This section turns to 6 crystals of space group Pnc2, whose lattice parameter c, bulk modulus and shear modulus were computed with PBEsol as implemented in the unnamed plane-wave code and are listed in the table that follows.

| crystal | c (Å) | bulk modulus (GPa) | shear modulus (GPa) |
|---|---|---|---|
| SnSiO4 | 5.40 | 215 | 87 |
| TiVO4 | 5.43 | 232 | 90 |
| NbAlO4 | 5.44 | 200 | 80 |
| TaAlO4 | 5.46 | 212 | 92 |
| ScTaO4 | 5.66 | 181 | 74 |
| LuTaO4 | 5.70 | 133 | 36 |

As a rough tendency, rather than a strict rule, the bulk modulus is lower for those crystals whose lattice parameter c is larger. TiVO4 runs against this tendency: its lattice parameter c of 5.43 Å is larger than that of SnSiO4 (5.40 Å), yet its bulk modulus, 232 GPa, is higher than the 215 GPa found for SnSiO4.